Mean nearest-neighbour distances of crystals with the cubic Laves structure

Below are mean nearest-neighbour distances of 10 crystals with the cubic Laves structure. None of the values is measured. They were computed in SevenNet 0.13.0 with SevenNet-0. The mean atomic mass column needs no calculation. The formula alone fixes it.

| crystal | mean nearest-neighbour distance (Å) | mean atomic mass (u) |
|---|---|---|
| YPt2 | 2.8812 | 160 |
| TaRu2 | 2.6922 | 128 |
| HfZn2 | 2.7505 | 103 |
| HfCo2 | 2.5736 | 99 |
| ZrCo2 | 2.5898 | 70 |
| ZrV2 | 2.7518 | 64 |
| TiCo2 | 2.4868 | 55 |
| ScFe2 | 2.6020 | 52 |
| MgCu2 | 2.6264 | 50 |
| CaAl2 | 2.9986 | 31 |

The mean nearest-neighbour distance spans from 2.4868 Å for TiCo2 to 2.9986 Å for CaAl2. In this set, the mean nearest-neighbour distance does not follow the mean atomic mass in any clear way. Down one group: TiCo2 2.4868 Å, ZrCo2 2.5898 Å, HfCo2 2.5736 Å. The mean nearest-neighbour distance does not change in one direction throughout.